The following table gives the effective hole mass and band gap of 8 crystals that contain tungsten, as calculated in VASP with LDA. Before these calculations, the structures were relaxed with PBE+D3(BJ). Unlike the other columns, the mean atomic mass comes from the formula alone, not from the calculations.

\begin{tabular}{lrrr}
\hline
crystal & mean atomic mass (u) & hole mass (mₑ) & band gap (eV) \\
\hline
W3MoS2O6 (Cm) & 67 & 0.60 & 0.81 \\
W4Te3Se5 (P3m1) & 126 & 0.99 & 0.55 \\
W3Se2S4 (Cm) & 93 & 0.68 & 0.81 \\
WMo3Se8 (Pmm2) & 92 & 0.90 & 0.70 \\
WMoSe2S2 (Pm) & 84 & 0.76 & 0.72 \\
WMoSeS3 (P3m1) & 76 & 0.74 & 0.72 \\
W2Mo2TeSe7 (Pm) & 103 & 0.93 & 0.72 \\
W3MoTe4Se4 (Cm) & 123 & 1.32 & 0.58 \\
\hline
\end{tabular}

The effective hole mass and the band gap mostly move in opposite directions. A crystal with a larger effective hole mass usually has a smaller band gap. One exception: W2Mo2TeSe7 has a larger effective hole mass than WMo3Se8 (0.93 mₑ against 0.90 mₑ), while the band gap of W2Mo2TeSe7 is larger (0.72 eV against 0.70 eV). The 3 crystals that contain tellurium have a mean band gap of 0.62 eV. For the others, the mean is 0.75 eV. Measured band gaps are usually larger than those calculated with LDA.